Below are lattice parameter a, bulk modulus and density of 7 crystals with the fcc structure. All values were calculated with EAM using LAMMPS.

```json
[
  {"crystal": "Zr", "a (Å)": 4.532, "bulk modulus (GPa)": 90.5, "density (g/cm³)": 6.511},
  {"crystal": "Ag", "a (Å)": 4.090, "bulk modulus (GPa)": 104.1, "density (g/cm³)": 10.473},
  {"crystal": "Cu", "a (Å)": 3.615, "bulk modulus (GPa)": 137.9, "density (g/cm³)": 8.935},
  {"crystal": "Co", "a (Å)": 3.549, "bulk modulus (GPa)": 176.1, "density (g/cm³)": 8.760},
  {"crystal": "Pd", "a (Å)": 3.890, "bulk modulus (GPa)": 194.7, "density (g/cm³)": 12.005},
  {"crystal": "Ru", "a (Å)": 3.854, "bulk modulus (GPa)": 326.2, "density (g/cm³)": 11.726},
  {"crystal": "Re", "a (Å)": 3.897, "bulk modulus (GPa)": 372.1, "density (g/cm³)": 20.902}
]
```

The bulk modulus ranges from 90.5 GPa for Zr to 372.1 GPa for Re. A higher density tends to go with a higher bulk modulus in this set. Ag and Co go against this: Ag has the higher density (10.473 g/cm³ against 8.760 g/cm³), yet its bulk modulus is lower, 104.1 GPa against 176.1 GPa.